## Values of ionisation energy and band gap across films with (010) faces

For 13 films with (010) faces, the ionisation energy and band gap were calculated with PBEsol using GPAW and are given below. All structures had been relaxed with r2SCAN prior to these calculations.

```
crystal           crystal structure              film  ionisation energy (eV)  band gap (eV)
SiGeO4(010)                      Pc            14.2 Å                     7.7           3.22
HfTiO4(010)                P2_12_12             7.6 Å                     6.5           2.50
Cd3SeS2(010)                   Imm2            18.8 Å                     5.8           1.07
CaH2(010)                      Pnma             3.6 Å                     5.4           3.43
AlGaIn2P4(010)                   Cm            10.1 Å                     5.4           1.05
MgCdHgTe3(010)                 Imm2             9.2 Å                     5.3           1.32
GaInTeS2(010)                  Imm2            15.0 Å                     5.1           1.79
Ga6As5P(010)                     Cm            17.9 Å                     4.9           0.89
PbSnS2(010)                    Amm2             4.1 Å                     4.9           1.32
Ga2In2SbAs3(010)                 Cm             6.3 Å                     4.9           0.30
HgP4(010)                    P2_1/c            13.0 Å                     4.8           0.46
Pb3Se2S(010)                   Immm            12.1 Å                     4.5           1.12
Si3Sn(010)                     Fmm2  14.5 Å, H-capped                     4.4           0.44
```

At the extremes of ionisation energy lie SiGeO4(010), with 7.7 eV, and Si3Sn(010), with 4.4 eV. Crystals with a higher ionisation energy tend to have a larger band gap as well. Compared with GaInTeS2(010), Cd3SeS2(010) has a higher ionisation energy, 5.8 eV against 5.1 eV, and nevertheless a smaller band gap, 1.07 eV against 1.79 eV.